**Crystals of space group Pmma and their maximum zone-centre phonon frequency without LO shift, density and mean nearest-neighbour distance**

We calculate the maximum zone-centre phonon frequency without LO shift, density and mean nearest-neighbour distance of 19 crystals of space group Pmma with MACE-MPA-0 in MACE, and the following table reports the results. The calculations do not produce the mean atomic mass. We obtain it from the formula.

| crystal | max. phonon at Γ, no LO shift (cm⁻¹) | density (g/cm³) | mean nearest-neighbour distance (Å) | mean atomic mass (u) |
|---|---|---|---|---|
| AlHgNO | 876 | 6.65 | 1.87 | 64.4 |
| TiCu | 233 | 6.42 | 2.67 | 55.7 |
| YHfNO2 | 913 | 7.61 | 2.10 | 62.7 |
| SiGe | 413 | 3.86 | 2.39 | 50.4 |
| CrWO6 | 1012 | 4.50 | 1.75 | 41.5 |
| TaVB4 | 914 | 8.97 | 1.94 | 45.9 |
| InCu3O2 | 576 | 6.02 | 1.93 | 56.2 |
| HfTa3Si4 | 385 | 10.79 | 2.61 | 104.2 |
| NbMoN2 | 572 | 8.57 | 2.20 | 54.2 |
| ZnGeSnO4 | 636 | 5.64 | 2.07 | 45.8 |
| TiSiO4 | 1117 | 1.87 | 1.69 | 23.3 |
| RbCaIBr2 | 188 | 3.34 | 3.08 | 82.5 |
| AlMoN2 | 616 | 6.54 | 2.07 | 37.7 |
| LaHfNO2 | 902 | 8.55 | 2.15 | 72.7 |
| HfTiGe2 | 225 | 8.79 | 2.69 | 92.9 |
| Fe3Co2Rh | 281 | 8.67 | 2.50 | 64.7 |
| YZrNO2 | 866 | 5.27 | 2.11 | 45.2 |
| SiSn | 384 | 4.48 | 2.51 | 73.4 |
| PdPt3SiGe | 316 | 14.37 | 2.52 | 132.1 |

The mean nearest-neighbour distance and the maximum zone-centre phonon frequency without LO shift largely run against each other: where the mean nearest-neighbour distance is larger, the maximum zone-centre phonon frequency without LO shift is usually lower. One exception concerns LaHfNO2 and InCu3O2: LaHfNO2 has the larger mean nearest-neighbour distance, 2.15 Å compared with 1.93 Å, but its maximum zone-centre phonon frequency without LO shift, 902 cm⁻¹, is higher than the 576 cm⁻¹ of InCu3O2. A comparison of HfTa3Si4 with Fe3Co2Rh gives one more exception. The mean nearest-neighbour distance is larger for HfTa3Si4 (2.61 Å) than for Fe3Co2Rh (2.50 Å), but the maximum zone-centre phonon frequency without LO shift is higher for HfTa3Si4 (385 cm⁻¹) than for Fe3Co2Rh (281 cm⁻¹). For the maximum zone-centre phonon frequency without LO shift, TiSiO4 marks the upper end of the table at 1117 cm⁻¹, and RbCaIBr2 marks the lower end at 188 cm⁻¹. For the 8 crystals that contain oxygen, the maximum zone-centre phonon frequency without LO shift averages 862 cm⁻¹. The remaining crystals average 412 cm⁻¹.